The table below lists the density, formation energy and volume per atom of 17 crystals that contain arsenic, as calculated with PBE+D3(BJ) in VASP. The mean atomic mass in the table is not a result of the calculations but follows directly from the chemical formula.

```
crystal             density (g/cm³)  formation energy (eV/atom)  volume per atom (Å³)  mean atomic mass (u)
Hg3As2 (Pn-3m)                  9.2                        0.38                27.143                   150
TaAsI (P3m1)                    9.1                       -0.21                23.256                   128
Bi7AsS4 (P3m1)                  8.4                       -0.20                27.409                   139
InAs (rock salt)                6.9                       -0.06                22.805                    95
AsTe3H (R-3)                    6.7                        0.25                22.868                    92
BiSbAs2Cl2 (P-6m2)              6.5                        0.04                23.537                    92
Cd3As2 (Pn-3m)                  6.3                        0.15                25.865                    97
SnPbAs2 (R3m)                   5.9                        0.09                33.720                   119
As8Se9 (R-3m)                   5.8                       -0.11                22.145                    77
Sb2AsPF (C2/m)                  5.6                       -0.46                21.701                    74
Zn4AsI5 (I4/mmm)                5.4                       -0.39                30.025                    97
As4Se3S3 (Cm)                   4.8                       -0.16                21.722                    63
AlAs (rock salt)                4.7                       -0.22                17.917                    51
Al3Ga3As2N4 (Amm2)              4.6                       -0.27                14.784                    41
LiAsO2 (P4mm)                   4.0                       -1.38                11.763                    28
Al2AsPO8 (P222)                 2.7                       -1.98                14.634                    24
Mg3AsP (Cmme)                   2.7                       -0.46                21.888                    36
```

- The volume per atom ranges from 11.763 Å³ for LiAsO2 to 33.720 Å³ for SnPbAs2.
- Taken as a whole, the data suggest that a higher mean atomic mass is usually accompanied by a larger volume per atom.
- One departure from this pattern concerns Hg3As2 and SnPbAs2. The mean atomic mass of Hg3As2 is higher (150 u against 119 u), while its volume per atom is smaller (27.143 Å³ against 33.720 Å³).